Given below are volume per atom and density of 15 crystals that contain tin, as calculated with r2SCAN+D3(BJ) using VASP. The mean atomic mass is not a calculated result. It follows from the formula.

```
crystal,volume per atom (Å³),density (g/cm³),mean atomic mass (u)
SnAs (rock salt),23.26,6.9,96.82
TiSn3Se8 (P2/m),25.41,5.6,86.31
SnSeS (P6_3mc),24.53,5.2,76.58
Cu4SnAs4 (P-43m),20.10,6.2,74.73
TaSnS4 (P2/m),21.93,5.4,71.32
Sn4TeS7 (P3m1),24.07,4.8,68.91
GeSnSe2S2 (P1),27.79,4.1,68.90
Sn2SeS3 (Pm),23.83,4.8,68.76
SnS2 (P6_3/mmc),22.70,4.5,60.94
BaSnO3 (cubic perovskite),14.07,7.2,60.81
NbSnS4 (P-6m2),20.94,4.5,56.64
BaCaSn2O6 (Fm-3m),13.46,6.3,51.08
CuSnO3 (Pmma),11.55,6.6,46.05
CaSnO3 (cubic perovskite),12.89,5.3,41.36
CuSnH12N2O6 (P-1),7.48,3.2,14.47
```

A higher mean atomic mass mostly goes with a larger volume per atom here. The trend is not followed by SnAs and GeSnSe2S2. The mean atomic mass of SnAs is higher (96.82 u, against 68.90 u for GeSnSe2S2), while the volume per atom of SnAs, at 23.26 Å³, is smaller than the 27.79 Å³ of GeSnSe2S2. One more exception concerns Cu4SnAs4 and Sn2SeS3. The mean atomic mass is higher for Cu4SnAs4 (74.73 u) than for Sn2SeS3 (68.76 u), while the volume per atom of Cu4SnAs4 (20.10 Å³) is smaller than that of Sn2SeS3 (23.83 Å³). The volume per atom ranges from 7.48 Å³ for CuSnH12N2O6 to 27.79 Å³ for GeSnSe2S2. SnS2 and BaSnO3 have nearly the same mean atomic mass (60.94 u and 60.81 u), but their volume per atom differs clearly: 22.70 Å³ against 14.07 Å³. A mean volume per atom of 11.89 Å³ is found for the 5 crystals that contain oxygen, against 23.46 Å³ for the rest.